### Gap between filled and empty levels and maximum atomic spin moment of point defects in crystals that contain aluminium

We ran PBEsol calculations in the unnamed plane-wave code for 7 point defects in crystals that contain aluminium, and the table gives their gap between filled and empty levels and maximum atomic spin moment.

```
crystal    crystal structure                                   defect  gap between filled and empty levels (eV)  max. spin moment of an atom (μB)
AlN                 wurtzite              N vacancy, cell of 47 atoms                                      0.18                               0.0
ScAl2GaN4                 Pm               Cd-doped, cell of 32 atoms                                      0.00                               0.1
AlBN2                 Pmc2_1               Pb-doped, cell of 32 atoms                                      0.02                               0.2
AlGa3O6                   R3               Hg-doped, cell of 40 atoms                                      0.00                               0.2
AlBO3                   R-3c               Sn-doped, cell of 40 atoms                                      0.25                               0.2
Al3GaO6                   Cm  far pair of N dopants, cell of 30 atoms                                      0.88                               0.6
LaAlO3                  R-3c                                 12.5% Ru                                      0.00                               0.6
```

Knowing the gap between filled and empty levels of a crystal in this table tells little about its maximum atomic spin moment.